**Crystals of space group R3 that contain oxygen: transverse speed of sound, band gap and birefringence**

Calculated values of transverse speed of sound, band gap and birefringence for 9 crystals of space group R3 that contain oxygen are collected in the table. The calculations used PBE in VASP. The mean atomic mass needs no calculation of the crystal, since the formula fixes it.

| crystal | transverse speed of sound (km/s) | band gap (eV) | mean atomic mass (u) | birefringence, extraordinary less ordinary index |
|---|---|---|---|---|
| Al3BiO6 | 3.7 | 2.719 | 38.59 | 0.0000 |
| Al3InO6 | 4.7 | 3.505 | 29.18 | -0.0260 |
| LaLuAl2O6 | 3.8 | 5.092 | 46.38 | -0.0463 |
| ScGa2BiO6 | 2.9 | 2.699 | 48.94 | -0.0490 |
| LaY2ScO6 | 3.3 | 4.310 | 45.77 | -0.0657 |
| LaGa2BiO6 | 2.9 | 2.952 | 58.33 | -0.0783 |
| ScGaBi2O6 | 2.3 | 3.031 | 62.86 | -0.0879 |
| MgZnSiSnO6 | 3.4 | 2.658 | 33.25 | -0.0940 |
| BaTiAlBO6 | 2.4 | 3.768 | 31.90 | -0.1926 |

As a rule, a higher transverse speed of sound goes with a higher birefringence in this table. Against the trend, the birefringence of MgZnSiSnO6 (-0.0940) is lower than that of ScGa2BiO6 (-0.0490), even though the transverse speed of sound of MgZnSiSnO6 is higher, 3.4 km/s against 2.9 km/s. With PBE, calculated band gaps usually come out smaller than measured values. Not all of these crystals are known to exist outside calculations. Results of this kind do not show which ones can be made.